The table lists the density and mean nearest-neighbour distance of 9 crystals of three elements, as calculated with PET-OMAD-S in UPET.

```
crystal	density (g/cm³)	mean nearest-neighbour distance (Å)
YRu3Si2 (P6/mmm)	7.9	2.53
SrPd2Sb2 (I4/mmm)	7.8	2.83
BaAl2Ga2 (I4/mmm)	4.9	2.82
Hf6CoBi2 (P-62m)	13.7	2.80
Sc2GaN3 (Immm)	5.3	2.16
ScAlGa (Imma)	4.6	2.77
LiInSe (P4/mmm)	4.6	2.64
MgSnN2 (P-6m2)	5.5	2.14
Al4BiSb3 (P-4m2)	4.7	2.68
```

Crystals that contain aluminium, 3 in number, average 4.7 g/cm³ in density, while the remaining crystals average 7.5 g/cm³. No clear relation between the density and the mean nearest-neighbour distance is apparent in this table.